### Crystals that contain tungsten: formation energy and mean nearest-neighbour distance

The table below lists the formation energy and mean nearest-neighbour distance of 19 crystals that contain tungsten, as calculated with PBE in SIESTA. It should be noted that the mean atomic mass is taken from the formula rather than from the calculations.

```
crystal             formation energy (eV/atom)  mean atomic mass (u)  mean nearest-neighbour distance (Å)
ZrHfNb2W2 (Imm2)                        −0.046                 137.2                               2.8823
ScTi6W (P-6m2)                           0.106                  64.5                               2.8822
ZrW2 (cubic Laves)                      −0.136                 153.0                               2.8633
NbW2Mo (P2/m)                           −0.064                 139.1                               2.7661
WMo (Cmmm)                               0.001                 139.9                               2.7505
WMo (Amm2)                              −0.002                 139.9                               2.7483
ZrHfCr2W2 (Imm2)                        −0.083                 123.6                               2.7388
IrW (CsCl type)                          0.381                 188.0                               2.7303
Rh3W (P6_3/mmc)                         −0.278                 123.1                               2.7059
CaW2PbS6 (P4/mmm)                       −0.556                  80.7                               2.5493
Ni2W (I4/mmm)                           −0.021                 100.4                               2.5312
W2MoC3 (P-6m2)                          −0.216                  83.3                               2.2064
TiV2W3N6 (Imm2)                         −1.078                  65.4                               2.1321
TiWN (P3m1)                             −0.922                  81.9                               2.1001
VWC2 (P3m1)                              0.226                  64.7                               1.9737
V3WO8 (Pmmm)                            −2.394                  38.7                               1.9434
W3MoO12 (P4/mmm)                        −2.083                  52.5                               1.9162
WMo2O9 (Cmmm)                           −2.038                  43.3                               1.9131
TiV4RuW2O20 (Pm)                        −2.190                  37.2                               1.7613
```

Crystals with a larger mean nearest-neighbour distance mostly have a higher mean atomic mass as well. This does not hold for ScTi6W and Rh3W. The mean nearest-neighbour distance of ScTi6W is larger (2.8822 Å against 2.7059 Å), but its mean atomic mass is lower (64.5 u against 123.1 u). The largest mean nearest-neighbour distance in the table is found for ZrHfNb2W2 (2.8823 Å), the smallest for TiV4RuW2O20 (1.7613 Å).